### Density, mean nearest-neighbour distance and minimum direct gap in a set of crystals that contain silicon

This table reports calculated density, mean nearest-neighbour distance and minimum direct gap for 14 crystals that contain silicon. The calculations were made with AM05 in Quantum ESPRESSO.

```
crystal	density (g/cm³)	mean nearest-neighbour distance (Å)	minimum direct gap (eV)
SiO2 (Fd-3m)	1.936	1.6113	5.613
Si3N4 (I-43d)	3.445	1.7505	4.115
Sc2SiGeO7 (Cm)	3.805	1.7555	4.623
SiO2 (rutile)	4.226	1.7660	5.326
ZnSiN2 (P3m1)	4.823	1.7814	0.731
Mg2SiO4 (spinel)	3.512	1.7885	4.861
ZnCdSi2O6 (R3)	5.265	1.8424	3.127
HfSiO4 (Cmmm)	7.337	1.8526	1.830
HfSi5N8 (F-43m)	5.564	1.8607	3.363
TiSiC2 (P-4m2)	3.562	1.9380	0.363
ZrSiC2 (P3m1)	4.516	1.9512	0.878
TiPdSi (half-Heusler)	6.183	2.5149	1.557
SiSn (zinc blende)	4.501	2.6006	0.598
ZrPdSi (half-Heusler)	6.837	2.6112	1.211
```

- Among these crystals, the minimum direct gap reaches its maximum of 5.613 eV for SiO2 (Fd-3m) and its minimum of 0.363 eV for TiSiC2.
- A larger mean nearest-neighbour distance usually goes with a smaller minimum direct gap in this table.
- HfSi5N8 does not fit this tendency: its mean nearest-neighbour distance is larger than that of ZnSiN2 (1.8607 Å against 1.7814 Å), yet its minimum direct gap is larger (3.363 eV against 0.731 eV).
- ZrPdSi and TiSiC2 form another exception. In my results the mean nearest-neighbour distance of ZrPdSi is 2.6112 Å and that of TiSiC2 is 1.9380 Å, making it the larger mean nearest-neighbour distance of the two. The minimum direct gap of ZrPdSi, however, is 1.211 eV, which is larger than the 0.363 eV found for TiSiC2.
- Crystals that contain oxygen, of which there are 6, average 4.230 eV in minimum direct gap, while the others average 1.602 eV.
- SiO2 (rutile) and ZnSiN2 have nearly the same mean nearest-neighbour distance (1.7660 Å and 1.7814 Å), yet their minimum direct gaps differ clearly: 5.326 eV against 0.731 eV.